# Worked example: static permittivity and lattice parameter b of crystals of space group P2

The table below lists the static permittivity and lattice parameter b of 10 crystals of space group P2, all calculated with PBEsol in the unnamed code.

| crystal | static relative permittivity | b (Å) |
|---|---|---|
| SiGeO4 | 5.54 | 4.96 |
| TaNbGa2O8 | 24.40 | 5.57 |
| HfSiO4 | 6.06 | 5.58 |
| TaNbBi2O8 | 46.30 | 5.61 |
| Zr2Si3GeO12 | 6.34 | 5.61 |
| Sc2TaNbO8 | 25.12 | 5.67 |
| Hf3SnO8 | 20.05 | 5.71 |
| HfSn3O8 | 15.02 | 5.73 |
| LuTa2InO8 | 19.04 | 5.76 |
| TaNbIn2O8 | 19.49 | 5.80 |

For these crystals, the lattice parameter b and the static permittivity appear to vary independently of each other. Although HfSiO4 and TaNbBi2O8 agree closely in lattice parameter b (5.58 Å and 5.61 Å), the static permittivity of HfSiO4 is 6.06 and that of TaNbBi2O8 is 46.30.